Ionisation energy, electron affinity and minimum direct gap calculated for films that contain oxygen

The table below lists the ionisation energy, electron affinity and minimum direct gap of 7 films that contain oxygen, all calculated with PBEsol+D3 in GPAW. Before these calculations, the structures had been relaxed with r2SCAN.

\begin{tabular}{lrrrrr}
\hline
crystal & crystal structure & film & ionisation energy (eV) & electron affinity (eV) & minimum direct gap (eV) \\
\hline
SnO2(001) & P4\_2/mnm & 8.0 Å & 6.4 & 5.84 & 0.56 \\
SiGeO4(100) & Cmmm & 15.2 Å & 8.0 & 5.12 & 2.85 \\
Li2SiO3(110) & Cmc2\_1 & 4.7 Å & 5.6 & 1.63 & 3.93 \\
Ga2O3(0001) & R-3c & 9.0 Å & 6.7 & 3.89 & 2.92 \\
MgSiO3(0001) & R-3 & 9.1 Å & 5.0 & 0.83 & 4.27 \\
GaAgO2(11-20) & R-3m & 9.0 Å & 5.3 & 4.57 & 0.69 \\
SiO2(001) & rutile & 4.0 Å & 6.8 & 4.86 & 2.22 \\
\hline
\end{tabular}

Among these crystals, MgSiO3(0001) has the largest minimum direct gap, 4.27 eV, and SnO2(001) the smallest minimum direct gap, 0.56 eV. In most cases, a larger electron affinity goes together with a smaller minimum direct gap. Compared with GaAgO2(11-20), SiGeO4(100) has a larger electron affinity (5.12 eV vs. 4.57 eV) and still a larger minimum direct gap (2.85 eV vs. 0.69 eV), contrary to the trend. A mean minimum direct gap of 3.32 eV is found for the 4 entries that contain silicon, while the remaining entries give 1.39 eV.